Runs with r2SCAN in the unnamed code give the density and formation energy of 16 crystals that contain niobium shown below. The calculations do not produce the mean atomic mass. The formula determines it.

\begin{tabular}{lrrrr}
\hline
crystal & structure & density (g/cm³) & mean atomic mass (u) & formation energy (eV/atom) \\
\hline
HfNbB2 & Pmn2\_1 & 10.0 & 73 & -0.83 \\
Hf2Nb5N7 & C2/m & 9.9 & 66 & -1.36 \\
TaNb5Co4Cu2 & I4/mmm & 9.8 & 84 & 0.06 \\
TaNb7C2N2 & Pm & 8.8 & 74 & -0.79 \\
Nb4Cu3 & P6/mmm & 8.8 & 80 & 0.01 \\
NbAlPb2O6 & Amm2 & 8.5 & 63 & -2.33 \\
Nb3V3As2 & R32 & 8.0 & 73 & -0.42 \\
Ti2NbMo3N6 & P3m1 & 7.8 & 47 & -0.94 \\
TaNb3O8 & Cmmm & 6.9 & 49 & -2.78 \\
NbN & zinc blende & 6.6 & 53 & -0.86 \\
LuNbGe2O8 & I-4m2 & 6.4 & 45 & -2.53 \\
TaNbAs2O10 & Pm & 5.6 & 42 & -1.88 \\
ZrNbO4 & C2/m & 5.1 & 41 & -3.18 \\
SrCa5Nb2O8 & I4/mmm & 4.8 & 38 & -2.61 \\
CsCa2Nb3O10 & P4/mmm & 4.6 & 41 & -3.02 \\
TaNb3O10 & Pm & 4.3 & 44 & -2.84 \\
\hline
\end{tabular}

The formation energy is highest for TaNb5Co4Cu2, at 0.06 eV/atom, and lowest for ZrNbO4, at −3.18 eV/atom. Across the table, formation energies and mean atomic masses mostly rise together. Not every pair follows the rule. The formation energy of TaNbAs2O10 is higher than that of TaNb3O8, −1.88 eV/atom against −2.78 eV/atom, yet its mean atomic mass, 42 u, is lower than that of TaNb3O8, 49 u.